The table lists the change in volume per atom and distance to the site's neighbours of 13 point defects in crystals that contain sulfur, calculated with MACE-MPA-0 in MACE.

| crystal | crystal structure | defect | change in volume (%) | mean distance to neighbours (Å) |
|---|---|---|---|---|
| Zn4SeS3 | Pm | 16.7% Cl | 1.0 | 2.5754 |
| Zn3CdS4 | P3m1 | 4.17% Bi | 1.7 | 2.6276 |
| Sc2S3 | Fddd | Cd-doped, cell of 40 atoms | 1.4 | 2.7088 |
| SnS2 | Fd-3m | Te-doped, cell of 48 atoms | 1.5 | 2.8662 |
| Cd6SeS5 | Cm | 10% As | 1.3 | 2.6057 |
| Zr2CS | P6_3/mmc | 25% N | −0.5 | 2.2954 |
| AlInS3 | R3c | Ge-doped, cell of 30 atoms | −0.6 | 2.5492 |
| Al2In2S5O | C2 | 25% Sn | 2.3 | 2.6642 |
| CdS | zinc blende | N-doped, cell of 32 atoms | −2.1 | 2.2176 |
| HgS | zinc blende | Pd-doped, cell of 32 atoms | −1.8 | 2.3971 |
| In2CuPS2 | I-4m2 | 10% As | 0.6 | 2.4978 |
| MgCdS2 | R3m | Se-doped, cell of 28 atoms | 1.1 | 2.6280 |
| Ba2SnS4 | P2_1/c | Se-doped, cell of 28 atoms | 0.7 | 2.5691 |

When we move to crystals whose change in volume per atom is larger, the distance to the site's neighbours mostly becomes larger too. Compare Zn3CdS4 with 4.17% Bi with Cd-doped Sc2S3: the change in volume per atom is 1.7 % for Zn3CdS4 with 4.17% Bi and 1.4 % for Cd-doped Sc2S3, while the distance to the site's neighbours is 2.6276 Å and 2.7088 Å. So the crystal with the larger change in volume per atom here has the smaller distance to the site's neighbours.

The comparison of Al2In2S5O with 25% Sn with Te-doped SnS2 shows the same kind of departure. With 2.3 % against 1.5 %, Al2In2S5O with 25% Sn has the larger change in volume per atom, but its distance to the site's neighbours of 2.6642 Å is smaller than that of Te-doped SnS2, which is 2.8662 Å. Of all entries, Al2In2S5O with 25% Sn has the largest change in volume per atom, at 2.3 %, and N-doped CdS the smallest change in volume per atom, at −2.1 %.